**The maximum zone-centre phonon frequency without LO shift and volume per atom of crystals of space group C2/m**

In this table you will find 9 crystals of space group C2/m. I computed their maximum zone-centre phonon frequency without LO shift and volume per atom with PBE, running GPAW. I have included the mean atomic mass, but it was not calculated in the same sense as the other columns. It comes from the formula alone.

```
crystal     max. phonon at Γ, no LO shift (cm⁻¹)  volume per atom (Å³)  mean atomic mass (u)
CsRbLu2Se4                                 165.3                 31.01                 110.5
LiAg3Br4                                   186.7                 24.21                  81.3
Na3Ag2Cl5                                  194.0                 22.56                  46.2
TaNbGa6                                    231.4                 16.12                  86.5
TaNbAl6                                    363.1                 15.99                  54.5
SiGe2                                      450.1                 22.68                  57.8
Si3Ge2                                     486.1                 21.74                  45.9
NaNiO2                                     564.1                 10.24                  28.4
KPS3                                       640.2                 28.88                  33.3
```

If I compare two crystals from the table, the one with the higher maximum zone-centre phonon frequency without LO shift more often than not has the lower mean atomic mass. Compare SiGe2 and Na3Ag2Cl5. The maximum zone-centre phonon frequency without LO shift is 450.1 cm⁻¹ for SiGe2 and 194.0 cm⁻¹ for Na3Ag2Cl5, the mean atomic mass 57.8 u and 46.2 u. Here the crystal with the higher maximum zone-centre phonon frequency without LO shift has the higher mean atomic mass, contrary to the trend.